The following 18 crystals of three elements were calculated with PBE in FLEUR. The table gives their density of states near the Fermi level and Fermi velocity. Before the present calculations, each structure was relaxed with PBEsol. Unlike the other columns, the mean atomic mass follows from the formula alone.

| crystal | DOS within 0.2 eV of the Fermi level (states/eV per atom) | mean Fermi velocity (×10⁵ m/s) | mean atomic mass (u) |
|---|---|---|---|
| Mo2GeC (P-6m2) | 0.4 | 4.39 | 69 |
| Fe2PtRu (P4/mmm) | 1.5 | 2.18 | 102 |
| AlNiRu2 (F-43m) | 1.2 | 1.62 | 72 |
| AlMoN2 (P-3m1) | 0.3 | 6.52 | 38 |
| PdPtSi (half-Heusler) | 0.5 | 6.43 | 110 |
| TaNbMo2 (Pmmm) | 0.6 | 6.92 | 116 |
| ZrWN (P3m1) | 0.3 | 6.28 | 96 |
| CuAu2Sn (P-6m2) | 0.3 | 9.43 | 144 |
| CoNiPt2 (P2/m) | 1.2 | 3.05 | 127 |
| FeCo2Cu (P4/mmm) | 0.7 | 3.53 | 59 |
| HfCrSb2 (P-3m1) | 0.6 | 3.46 | 119 |
| ScInCu2 (Heusler) | 0.4 | 5.99 | 72 |
| TiAlRu2 (Heusler) | 0.9 | 3.38 | 69 |
| CuPtIr (half-Heusler) | 1.8 | 2.40 | 150 |
| HgPbTe2 (R-3m) | 0.3 | 6.88 | 166 |
| MgSc2Al (Heusler) | 0.7 | 3.10 | 35 |
| VMoC2 (P-3m1) | 0.7 | 3.11 | 43 |
| Fe2PdPt (C2/m) | 0.8 | 3.59 | 103 |

- The Fermi velocity ranges from 1.62 ×10⁵ m/s for AlNiRu2 to 9.43 ×10⁵ m/s for CuAu2Sn.
- Crystals with a higher density of states near the Fermi level tend to have a lower Fermi velocity, though not without exception.
- One exception is TaNbMo2 compared with ZrWN. Its density of states near the Fermi level of 0.6 states/eV per atom exceeds the 0.3 states/eV per atom of ZrWN, while its Fermi velocity of 6.92 ×10⁵ m/s is higher than the 6.28 ×10⁵ m/s of ZrWN.
- Splitting the table, the 3 crystals that contain ruthenium give a mean Fermi velocity of 2.39 ×10⁵ m/s and the others a mean of 5.01 ×10⁵ m/s.